## Quasiparticle mass enhancement and maximum instantaneous d-shell moment in a set of crystals of space group P-3m1

The quasiparticle mass enhancement and maximum instantaneous d-shell moment tabulated here were calculated for 7 crystals of space group P-3m1. The calculations used PBEsol+DMFT and were run in w2dynamics. Note on method: the structures were relaxed with PBEsol ahead of, and independently of, the calculations reported here. The DMFT results are for the paramagnetic state at 600 K.

```
crystal     mass enhancement  max. instantaneous moment of a d shell (μB)
CaMn2P2                 3.66                                        2.534
Co3Pd2                  2.45                                        1.775
CoNi2                   2.32                                        1.662
ZrTi                    1.10                                        1.661
Co3Ni2                  2.08                                        1.607
Mg2NbO3                 1.15                                        1.534
Ba2NiPtSe6              1.08                                        1.089
```

As a rule, though not without exceptions, the crystals with a larger quasiparticle mass enhancement are also those with a larger maximum instantaneous d-shell moment. One departure from the trend involves Co3Ni2 and ZrTi. The quasiparticle mass enhancement is 2.08 for Co3Ni2 and 1.10 for ZrTi, whereas the maximum instantaneous d-shell moment is 1.607 μB and 1.661 μB respectively, so the maximum instantaneous d-shell moment of Co3Ni2 is smaller despite its larger quasiparticle mass enhancement. In terms of maximum instantaneous d-shell moment, CaMn2P2 (2.534 μB) and Ba2NiPtSe6 (1.089 μB) mark the two ends of the range. Splitting the table, the 3 entries that contain nickel average 1.453 μB in maximum instantaneous d-shell moment, compared with 1.876 μB for the others.